For 11 indium vacancies, the table reports density of states near the Fermi level, maximum shift of a host atom and outward shift of the neighbours as obtained from calculations with PBE. These calculations were carried out in VASP 6.6.1.

| crystal | crystal structure | defect | DOS within 0.4 eV of the Fermi level (states/eV per atom) | max. shift of a host atom (Å) | mean outward shift of neighbours (Å) |
|---|---|---|---|---|---|
| InP3 | R-3m | In vacancy, cell of 31 atoms | 0.301 | 0.17 | 0.080 |
| LaIn3 | Cu3Au type | In vacancy, cell of 31 atoms | 0.535 | 0.04 | -0.020 |
| InAgAu3 | P3m1 | In vacancy, cell of 29 atoms | 0.350 | 0.27 | -0.050 |
| In | I4/mmm | In vacancy, cell of 26 atoms | 0.488 | 0.15 | -0.054 |
| InMo6As | Pm-3 | In vacancy, cell of 31 atoms | 0.556 | 0.12 | -0.119 |
| Al3In | I4/mmm | In vacancy, cell of 35 atoms | 0.461 | 0.25 | -0.135 |
| Al5In | C2/m | In vacancy, cell of 35 atoms | 0.426 | 0.18 | -0.143 |
| AgInTe2 | R3m | In vacancy, cell of 27 atoms | 0.353 | 0.34 | -0.161 |
| AlGaIn2Sb4 | P3m1 | In vacancy (site 2 of 2), cell of 31 atoms | 0.281 | 0.44 | -0.396 |
| Al3In3P2N4 | P3m1 | In vacancy (site 2 of 3), cell of 35 atoms | 0.116 | 0.61 | -0.405 |
| In3SbAsN | P3m1 | In vacancy (next to 1 As and 3 Sb), cell of 23 atoms | 0.310 | 0.55 | -0.480 |

Crystals with a larger maximum shift of a host atom tend to have a lower density of states near the Fermi level. A counterexample is found in the In vacancy in AgInTe2 and the In vacancy in InP3. With 0.34 Å against 0.17 Å, the In vacancy in AgInTe2 has the larger maximum shift of a host atom. With 0.353 states/eV per atom against 0.301 states/eV per atom, its density of states near the Fermi level is still higher than that of the In vacancy in InP3. The density of states near the Fermi level ranges from 0.116 states/eV per atom for the In vacancy in Al3In3P2N4 to 0.556 states/eV per atom for the In vacancy in InMo6As.